Here I report calculated change in volume per atom, maximum atomic spin moment, maximum gap near the Fermi level and substitution energy for 9 point defects in crystals that contain calcium. All values come from HSE06 calculations carried out in the unnamed plane-wave code.

| crystal | crystal structure | defect | change in volume (%) | max. spin moment of an atom (μB) | max. gap near the Fermi level (eV) | substitution energy (eV) |
|---|---|---|---|---|---|---|
| CaMoO4 | I4_1/a | Sc-doped, cell of 48 atoms | −2.97 | 0.24 | 3.969 | 0.765 |
| Ca2SnO4 | Pbam | V-doped, cell of 28 atoms | −2.25 | 0.85 | 3.709 | −2.589 |
| Ca2Sn3O8 | C2/m | Ga-doped, cell of 26 atoms | −1.59 | 0.23 | 3.425 | 2.197 |
| CaAl2O4 | P2_1/m | Ti-doped, cell of 56 atoms | 1.28 | 0.71 | 3.308 | 0.945 |
| CaF2 | fluorite | Te-doped, cell of 24 atoms | 5.04 | 0.64 | 3.147 | 10.099 |
| CaV2O5 | Pmmn | S-doped, cell of 32 atoms | 3.11 | 0.93 | 2.680 | 3.227 |
| Ca2PtO4 | Pbam | F-doped, cell of 28 atoms | 1.67 | 0.52 | 2.146 | −0.736 |
| SrCa4O5 | C2/m | P-doped, cell of 30 atoms | 5.29 | 0.57 | 2.064 | 7.091 |
| Ca2Ta2O7 | Fd-3m | P-doped, cell of 44 atoms | 3.14 | 0.46 | 1.229 | 8.320 |

In general, the change in volume per atom is smaller where the maximum gap near the Fermi level is larger, although the trend is not strict. Compare Te-doped CaF2 and F-doped Ca2PtO4. The maximum gap near the Fermi level of Te-doped CaF2 is larger (3.147 eV against 2.146 eV), but its change in volume per atom is larger (5.04 % against 1.67 %), contrary to the tendency. I find the largest change in volume per atom for P-doped SrCa4O5 and the smallest for Sc-doped CaMoO4, at 5.29 % and −2.97 % respectively. The energies I report are for neutral defects, where the exchanged atoms come from or go to the pure elements.